Listed are 13 point defects in crystals that contain tin and their maximum shift of a host atom, outward shift of the neighbours and defect formation energy. The calculations used MACE-MPA-0 and were carried out in MACE.

| crystal | crystal structure | defect | max. shift of a host atom (Å) | mean outward shift of neighbours (Å) | defect formation energy (eV) |
|---|---|---|---|---|---|
| Pt2Sn3 | P6_3/mmc | Sn vacancy (10-fold site), cell of 29 atoms | 0.24 | -0.1 | 0.376 |
| Si5Ge2Sn | R3m | Sn vacancy, cell of 31 atoms | 0.57 | -0.5 | 1.694 |
| Si14SnC | P-42m | Si vacancy (site 3 of 5), cell of 31 atoms | 0.39 | -0.3 | 2.253 |
| Si6Ge5Sn | P3m1 | Si vacancy (site 4 of 6), cell of 35 atoms | 1.94 | -0.5 | 2.375 |
| Si3SnO8 | Immm | Si vacancy (6-fold site), cell of 35 atoms | 0.31 | 0.2 | 12.956 |
| Si3Ge5Sn2 | I-4m2 | Ge vacancy (site 1 of 3), cell of 29 atoms | 0.35 | -0.3 | 2.573 |
| Si2Ge3Sn3 | P3m1 | Sn-on-Si antisite (next to 1 Ge and 3 Sn), cell of 32 atoms | 0.19 | 0.2 | 0.094 |
| Sn2SeS | R-3m | S vacancy, cell of 27 atoms | 0.32 | -0.1 | 1.092 |
| Si2SnC3 | P3m1 | C vacancy (site 4 of 6), cell of 35 atoms | 0.19 | 0.0 | 2.972 |
| SiGe2SnO8 | Cmmm | O vacancy (next to 1 Ge, 1 Si and 1 Sn), cell of 23 atoms | 0.48 | 0.0 | 4.593 |
| Si2GeSnO8 | Cmm2 | Sn-on-Si antisite (site 1 of 2), cell of 24 atoms | 0.23 | 0.2 | 3.837 |
| TiSn3S8 | R-3m | Sn vacancy, cell of 23 atoms | 0.92 | -0.2 | 2.381 |
| Ba2TiSnO6 | Amm2 | O vacancy (next to 2 Sn), cell of 29 atoms | 0.25 | 0.0 | 3.817 |

As a rule here, the outward shift of the neighbours is smaller in crystals whose maximum shift of a host atom is larger. Compare the Si vacancy in Si3SnO8 with the C vacancy in Si2SnC3. With 0.31 Å against 0.19 Å, the Si vacancy in Si3SnO8 has the larger maximum shift of a host atom. Its outward shift of the neighbours, however, is larger, at 0.2 Å against 0.0 Å. The defects are neutral. Their energies are for atoms exchanged with the pure elements.